# Point defects in crystals that contain sulfur and their calculated change in volume per atom and distance to the site's neighbours

We list 10 point defects in crystals that contain sulfur in the table below. Each row shows the change in volume per atom and distance to the site's neighbours of one crystal. These values were computed with r2SCAN+D3(BJ) in GPAW.

```
crystal    crystal structure                      defect  change in volume (%)  mean distance to neighbours (Å)
NbS2                     R3m                      25% Sb                 6.592                             2.66
ZrHfSe2S2              P-3m1  Bi-doped, cell of 24 atoms                 1.244                             2.71
GaS                 P6_3/mmc  Se-doped, cell of 32 atoms                 0.891                             2.43
HfTiSe2S2               P3m1  Bi-doped, cell of 24 atoms                 0.370                             3.08
BiSCl                   Pnma                     12.5% P                 0.327                             2.68
Nb4Se3S5                P3m1                      20% Cl                -0.458                             2.54
TiWMoS6                 P3m1                    16.7% As                -0.479                             2.55
TiSnS4                 P-3m1                      25% As                -0.615                             2.61
Al4Se3S                 P3m1  Ge-doped, cell of 32 atoms                -1.180                             2.49
HfS2               CdI2 type                    12.5% Ge                -2.808                             2.76
```

No clear link between the change in volume per atom and the distance to the site's neighbours appears in this table. No crystal in the table has a change in volume per atom above that of NbS2 with 25% Sb, which is 6.592 %. None has a change in volume per atom below that of HfS2 with 12.5% Ge, which is -2.808 %.